### Calculated maximum atomic spin moment and gap between filled and empty levels for bismuth-doped crystals

Listed here are the maximum atomic spin moment and gap between filled and empty levels of 12 bismuth-doped crystals. All values were obtained from HSE06 calculations run in VASP. Prior to these calculations, the geometries were relaxed using another method, r2SCAN.

| crystal | crystal structure | defect | max. spin moment of an atom (μB) | gap between filled and empty levels (eV) |
|---|---|---|---|---|
| YHSe | P-6m2 | Bi-doped, cell of 24 atoms | 0.343 | 0.0 |
| BeS | zinc blende | Bi-doped, cell of 54 atoms | 0.339 | 0.0 |
| Mg2InCuS4 | I-42m | Bi-doped, cell of 32 atoms | 0.328 | 0.0 |
| BeCd3S4 | P-43m | Bi-doped, cell of 32 atoms | 0.306 | 0.1 |
| Sn3Se5S | – | Bi-doped, sheet, cell of 27 atoms | 0.243 | 0.2 |
| Sn2O3 | – | Bi-doped, sheet, cell of 30 atoms | 0.233 | 0.4 |
| GeS2 | Fdd2 | Bi-doped, cell of 36 atoms | 0.228 | 1.0 |
| GeSnO4 | I-4m2 | Bi-doped, cell of 30 atoms | 0.223 | 0.3 |
| Zr3TiO8 | P-43m | Bi-doped, cell of 48 atoms | 0.213 | 1.4 |
| Ag2SO3 | P2_1/c | Bi-doped, cell of 48 atoms | 0.191 | 0.4 |
| SnS2 | I-42d | Bi-doped, cell of 30 atoms | 0.152 | 1.0 |
| K2SnAs2 | Ibam | Bi-doped, cell of 30 atoms | 0.102 | 0.6 |

A larger maximum atomic spin moment mostly goes together with a smaller gap between filled and empty levels in this table. An exception is found for Bi-doped GeS2 and Bi-doped Ag2SO3: Bi-doped GeS2 has the larger maximum atomic spin moment of the two (0.228 μB against 0.191 μB), yet its gap between filled and empty levels is larger (1.0 eV against 0.4 eV).